Results for the substitution energy and maximum gap near the Fermi level of mercury-doped crystals

Calculations with PBEsol in VASP gave the substitution energy and maximum gap near the Fermi level for 9 mercury-doped crystals, which are tabulated below.

| crystal | crystal structure | defect | substitution energy (eV) | max. gap near the Fermi level (eV) |
|---|---|---|---|---|
| AlGaO3 | R-3 | Hg-doped, cell of 40 atoms | 6.43 | 2.862 |
| Sc2GeTe4 | – | Hg-doped, sheet, cell of 28 atoms | 3.05 | 0.245 |
| ScAl2N3 | P6_3mc | Hg-doped, cell of 36 atoms | 6.73 | 2.596 |
| Al3GaO6 | R3 | Hg-doped, cell of 40 atoms | 6.58 | 3.353 |
| AlGaIn2O6 | R3 | Hg-doped, cell of 40 atoms | 5.92 | 1.277 |
| AlCdAsSe | R3m | Hg-doped, cell of 28 atoms | 2.01 | 0.756 |
| Al5In3P8 | Cm | Hg-doped, cell of 32 atoms | 2.13 | 1.127 |
| ScGa2InO6 | R3 | Hg-doped, cell of 40 atoms | 4.65 | 2.167 |
| GaInO3 | R32 | Hg-doped, cell of 40 atoms | 5.49 | 0.890 |

The calculations placed Hg-doped Al3GaO6 at the top of the range in maximum gap near the Fermi level, with 3.353 eV, and Hg-doped Sc2GeTe4 at the bottom, with 0.245 eV. The data showed a general tendency for the maximum gap near the Fermi level to be larger where the substitution energy was higher.

Against this tendency, the substitution energy of Hg-doped Sc2GeTe4 (3.05 eV) exceeded that of Hg-doped AlCdAsSe (2.01 eV), while the maximum gap near the Fermi level of Hg-doped Sc2GeTe4, at 0.245 eV, was smaller than that of Hg-doped AlCdAsSe, at 0.756 eV. Grouping the crystals showed a mean maximum gap near the Fermi level of 2.110 eV for the 5 that contain oxygen, against 1.181 eV for all others. Only neutral defects were considered, with energies referenced to atoms exchanged with the pure elements.